The following table holds the maximum shift of a host atom, defect formation energy and maximum gap near the Fermi level of 12 point defects in crystals that contain sulfur. The values come from calculations in SIESTA with LDA.

| crystal | crystal structure | defect | max. shift of a host atom (Å) | defect formation energy (eV) | max. gap near the Fermi level (eV) |
|---|---|---|---|---|---|
| Mg3Cd3Te2S4 | Pm | Te vacancy (site 1 of 2), cell of 47 atoms | 0.81 | 2.1 | 1.278 |
| ZnS | zinc blende | H interstitial, cell of 33 atoms | 0.62 | 2.3 | 1.767 |
| CdZnS2 | R3m | Cd vacancy, cell of 27 atoms | 0.36 | 3.6 | 1.539 |
| In4Se3S | P3m1 | Se vacancy (site 3 of 3), cell of 31 atoms | 0.29 | 2.2 | 0.380 |
| HfS2 | CdI2 type | Li interstitial, −1% biaxial strain in the (0001) plane, cell of 28 atoms | 0.22 | -1.8 | 0.589 |
| Mo2SeS3 | P3m1 | F interstitial, cell of 25 atoms | 0.18 | -1.0 | 0.471 |
| Mo2TeSeS2 | P3m1 | Te-on-Mo antisite (next to 6 S), cell of 24 atoms | 0.17 | 5.5 | 0.288 |
| SnS2 | CdI2 type | S-on-Sn antisite, cell of 27 atoms | 0.11 | 0.6 | 0.789 |
| Ge2SeS | – | S-on-Se antisite, sheet, cell of 36 atoms | 0.10 | -0.4 | 1.099 |
| WSeS | Pm | S vacancy (site 2 of 4), cell of 23 atoms | 0.09 | 3.9 | 0.560 |
| In2SeS | – | S-on-Se antisite, sheet, cell of 36 atoms | 0.04 | -0.3 | 1.789 |
| Mo4TeSeS6 | Cm | Se-on-S antisite (site 4 of 6), cell of 24 atoms | 0.03 | 0.8 | 0.437 |

The table shows no clear relation between the maximum gap near the Fermi level and the maximum shift of a host atom. In the table, the maximum shift of a host atom of the Te vacancy in Mg3Cd3Te2S4 (0.81 Å) is the largest, and that of the Se-on-S antisite in Mo4TeSeS6 (0.03 Å) the smallest.

The energies listed are for neutral defects, taking the pure elements as the source and sink of atoms.